# Young's modulus, elastic constant C11 and elastic constant C33 of crystals of space group R-3m

This table covers 10 crystals of space group R-3m. The columns give Young's modulus, elastic constant C11 and elastic constant C33, calculated with EAM in LAMMPS.

```
crystal	Young's modulus (GPa)	C11 (GPa)	C33 (GPa)
TiW4	323	421.97	417.2
Fe2Ni5	202	286.00	442.9
CoNiPt2	172	326.65	325.8
Co2Ni2Pd	170	273.55	301.8
Co5Cu3	165	269.39	283.4
FeNi2Pt2	146	257.80	274.9
Ta6Co7	138	256.80	286.5
Al5Ni2	130	183.55	211.6
Fe2CoNi	128	260.43	287.1
Fe5Cu3	91	207.55	233.5
```

Where the Young's modulus is higher, the elastic constant C11 is mostly higher too. Compare Ta6Co7 and Fe2CoNi. For Ta6Co7, the Young's modulus is 138 GPa, for Fe2CoNi it is 128 GPa. So the Young's modulus of Ta6Co7 is higher. But the elastic constant C11 of Ta6Co7, 256.80 GPa, is lower than that of Fe2CoNi, 260.43 GPa. TiW4 has the highest Young's modulus in the table, 323 GPa. The lowest Young's modulus belongs to Fe5Cu3, with 91 GPa.